## Mean nearest-neighbour distance, Poisson's ratio and longitudinal speed of sound of crystals of three elements

Calculations with PBE in VASP 6.6.1 were carried out for 6 crystals of three elements, and the resulting mean nearest-neighbour distance, Poisson's ratio and longitudinal speed of sound are tabulated below.

| crystal | structure | mean nearest-neighbour distance (Å) | Poisson's ratio | longitudinal speed of sound (km/s) |
|---|---|---|---|---|
| Al2CuAg | Pmm2 | 2.682 | 0.343 | 4.89 |
| Zr2CuOs | P4/mmm | 2.838 | 0.332 | 4.75 |
| Cs3KCl4 | Pm-3m | 3.474 | 0.285 | 2.77 |
| AlGa4Sb5 | Imm2 | 2.692 | 0.239 | 4.07 |
| HfTi2C3 | I4/mmm | 2.155 | 0.207 | 7.81 |
| CaMg7Si4 | P-43m | 2.779 | 0.201 | 7.17 |

Where the longitudinal speed of sound is higher, the mean nearest-neighbour distance is usually smaller. An exception is Zr2CuOs: its longitudinal speed of sound is higher than that of AlGa4Sb5 (4.75 km/s against 4.07 km/s), yet its mean nearest-neighbour distance is larger (2.838 Å against 2.692 Å). Cs3KCl4 has the largest mean nearest-neighbour distance of the table, 3.474 Å, and HfTi2C3 the smallest, 2.155 Å.